**Calculated surface energy, density of states near the Fermi level and work function for films with (11-20) faces that contain nitrogen**

The following table gives calculated values of surface energy, density of states near the Fermi level and work function for 17 films with (11-20) faces that contain nitrogen. All calculations used PBEsol and were run in GPAW 26.7.0.

\begin{tabular}{lrrrrr}
\hline
crystal & crystal structure & film & surface energy (J/m²) & DOS within 0.2 eV of the Fermi level (states/eV per atom) & work function (eV) \\
\hline
Ca2N(11-20) & R-3m & 5.3 Å & 1.0 & 0.620 & 2.430 \\
HfMoN2(11-20) & P-6m2 & 7.2 Å & 1.4 & 0.318 & 3.212 \\
Hf4Al2CN(11-20) & P-3m1 & 6.4 Å & 2.3 & 0.574 & 3.332 \\
ZrMoN2(11-20) & P-6m2 & 5.9 Å & 2.4 & 0.680 & 3.756 \\
HfTaCN(11-20) & R3m & 6.3 Å & 3.3 & 0.396 & 3.762 \\
VN(11-20) & wurtzite & 4.5 Å & 1.6 & 0.681 & 3.852 \\
TaNbN2(11-20) & P-6m2 & 5.9 Å & 2.9 & 0.622 & 3.985 \\
HfTaN2(11-20) & P-6m2 & 4.5 Å & 2.7 & 0.715 & 4.010 \\
TaMoCN(11-20) & P3m1 & 4.4 Å & 3.1 & 0.441 & 4.118 \\
NbN(11-20) & WC type & 7.4 Å & 3.2 & 0.550 & 4.125 \\
HfWCN(11-20) & P3m1 & 8.9 Å & 3.1 & 0.552 & 4.218 \\
NbMoN2(11-20) & P-6m2 & 5.8 Å & 2.6 & 0.555 & 4.270 \\
WMoN2(11-20) & P-6m2 & 8.5 Å & 2.2 & 0.530 & 4.475 \\
TaN(11-20) & WC type & 10.2 Å & 3.5 & 0.431 & 4.481 \\
ZnSnN2(11-20) & P-6m2 & 5.4 Å & 1.1 & 0.312 & 4.691 \\
B3PN2(11-20) & P3m1 & 4.1 Å & 1.2 & 0.123 & 5.282 \\
Ru2N(11-20) & R-3m & 5.4 Å & 1.3 & 0.782 & 5.644 \\
\hline
\end{tabular}

The work function and the density of states near the Fermi level show no clear relation in this table. The density of states near the Fermi level is highest for Ru2N(11-20) and lowest for B3PN2(11-20), at 0.782 states/eV per atom and 0.123 states/eV per atom respectively. ZrMoN2(11-20) and HfTaCN(11-20) have nearly the same work function, 3.756 eV and 3.762 eV, but clearly different densities of states near the Fermi level: 0.680 states/eV per atom and 0.396 states/eV per atom.